In the table below are the volume per atom and band gap of 12 crystals of space group Immm that contain oxygen. These values were not taken from elsewhere but calculated by us with PBE in Quantum ESPRESSO.

| crystal | volume per atom (Å³) | band gap (eV) |
|---|---|---|
| Ca2Zn3O5 | 12.307 | 0.59 |
| HfW3O8 | 11.663 | 0.00 |
| HfTa3O8 | 12.210 | 0.00 |
| Ba2PdO3 | 18.056 | 0.00 |
| TiGe3O8 | 10.014 | 1.62 |
| Hf2GeO6 | 10.547 | 0.85 |
| HfNb3O8 | 12.190 | 0.00 |
| HfV3O8 | 10.655 | 0.00 |
| Sr2CuO3 | 14.871 | 0.00 |
| Pt2RhIrO8 | 11.048 | 0.00 |
| HfSi2SnO8 | 10.286 | 2.30 |
| ZrTiGe2O8 | 10.831 | 1.39 |

As the band gap becomes larger, the volume per atom generally becomes smaller, though a few crystals may depart from this pattern. The comparison between Ca2Zn3O5 and HfV3O8 runs the other way. Although the band gap of Ca2Zn3O5 is larger, at 0.59 eV against 0.00 eV, its volume per atom is larger, at 12.307 Å³ against 10.655 Å³. It is worth recalling that PBE tends to give band gaps below the measured values. Calculations of this kind do not show whether all of these crystals can actually be made, and some of them exist only on paper.